### Minimum optical phonon frequency and formation energy for a set of crystals of space group R-3m: calculated values

Listed below are 10 crystals of space group R-3m together with their minimum optical phonon frequency and formation energy. Each value is the result of a PBEsol calculation performed in GPAW 26.7.0.

```
crystal       min. optical phonon at Γ (cm⁻¹)  formation energy (eV/atom)
CoCu                                    134.1                       0.142
SrSi2                                   128.2                      -0.350
Cs4HgP2                                  31.7                      -0.387
Zn2SeS                                  -47.8                      -0.477
Cs4MnAs2Cl12                             36.9                      -1.435
RbKSn2O3                                -51.9                      -1.475
BaMgS2                                  109.5                      -1.687
RbNaF2                                  104.8                      -2.616
KNaF2                                   135.2                      -2.673
KScO2                                   127.4                      -2.846
```

No crystal in the table exceeds the formation energy of CoCu, which is 0.142 eV/atom, and none falls below that of KScO2, which is -2.846 eV/atom. In this table, the formation energy shows no clear dependence on the minimum optical phonon frequency. With a minimum optical phonon frequency of 128.2 cm⁻¹, SrSi2 is close to KScO2 (127.4 cm⁻¹). Their formation energies, however, are clearly different: -0.350 eV/atom for SrSi2 and -2.846 eV/atom for KScO2. Where the table lists a negative phonon frequency, the value should be read as imaginary. Such a frequency shows that the structure, in its present form, is not stable.